Calculations with HSE06@PBE in GPAW yielded the electron affinity, band gap and ionisation energy of 12 films that contain cadmium, which are listed below. The crystal structures had previously been relaxed with PBEsol.

| crystal | crystal structure | film | electron affinity (eV) | band gap (eV) | ionisation energy (eV) |
|---|---|---|---|---|---|
| SrCd2As2(10-11) | P-3m1 | 10.2 Å | 2.9 | 1.253 | 4.196 |
| CdBiS2Cl(001) | Pnma | 18.8 Å | 3.8 | 1.857 | 5.609 |
| CdTe(110) | zinc blende | 9.1 Å | 3.5 | 2.138 | 5.688 |
| ZnCd2Te3(110) | Cmc2_1 | 8.8 Å | 3.3 | 2.499 | 5.836 |
| ZnCdTeS(110) | – | 9 Å, S at the surface | 4.2 | 1.803 | 5.972 |
| CdPbO2(010) | P2_1/m | 8.0 Å | 2.9 | 3.138 | 6.022 |
| MgCdTe2(110) | I-42d | 9.1 Å | 3.3 | 2.727 | 6.026 |
| ZnCd3Se4(010) | Cm | 8.4 Å | 3.9 | 2.494 | 6.409 |
| CdSe(11-20) | wurtzite | 4.3 Å | 3.5 | 2.968 | 6.447 |
| MgCd3Se2S2(010) | Cm | 4.2 Å | 3.5 | 3.186 | 6.640 |
| CdS(11-20) | wurtzite | 8.2 Å | 4.0 | 2.802 | 6.783 |
| MgCd2S3(11-20) | P3m1 | 8.2 Å | 3.7 | 3.101 | 6.848 |

The band gap ranges from 1.253 eV for SrCd2As2(10-11) to 3.186 eV for MgCd3Se2S2(010). For most of the crystals, a larger band gap goes together with a higher ionisation energy. One departure from the trend involves CdPbO2(010) and CdS(11-20): CdPbO2(010) has the larger band gap of the two (3.138 eV versus 2.802 eV) but the lower ionisation energy (6.022 eV versus 6.783 eV).